Calculated surface energy, mean nearest-neighbour distance and work function for films that contain iron

Each row is one of 10 films that contain iron, with its calculated surface energy, mean nearest-neighbour distance and work function. The method was r2SCAN, and the program was the unnamed code.

| crystal | crystal structure | film | surface energy (J/m²) | mean nearest-neighbour distance (Å) | work function (eV) |
|---|---|---|---|---|---|
| Fe2Co3Ge(10-10) | P-3m1 | 3.4 Å | 2.4 | 2.34 | 4.22 |
| FeCo4Ni4(001) | I4/mmm | 3.5 Å | 2.4 | 2.41 | 4.64 |
| Al3Fe4(001) | I4/mmm | 9.8 Å | 1.2 | 2.51 | 3.80 |
| ZrFe6Ge4(0001) | R-3m | 6.6 Å | 1.5 | 2.58 | 5.11 |
| Zr2Fe(101) | I4/mcm | 10.4 Å | 1.9 | 2.55 | 3.78 |
| FeAs2(100) | Pnnm | 13.1 Å | 2.3 | 2.32 | 4.87 |
| Fe3Pt(311) | Cu3Au type | 4.4 Å | 2.2 | 2.49 | 4.54 |
| Al5Fe3(110) | P4/mmm | 4.1 Å | 1.5 | 2.52 | 4.40 |
| FeCo8Ni3(10-10) | P-31m | 7.4 Å | 2.6 | 2.37 | 4.41 |
| GaFe3(311) | Cu3Au type | 4.3 Å | 2.1 | 2.43 | 4.56 |

FeCo8Ni3(10-10) has the highest surface energy in the table, 2.6 J/m². Al3Fe4(001) has the lowest surface energy, 1.2 J/m². Sort the rows by surface energy, and the mean nearest-neighbour distance mostly falls.

Compare Zr2Fe(101) with Al3Fe4(001). The surface energy is 1.9 J/m² for Zr2Fe(101) and 1.2 J/m² for Al3Fe4(001). The mean nearest-neighbour distance is 2.55 Å and 2.51 Å. So Zr2Fe(101) has the higher surface energy and yet the larger mean nearest-neighbour distance. The crystals that contain cobalt, 3 of them, have a mean surface energy of 2.5 J/m². For those that do not, it is 1.8 J/m².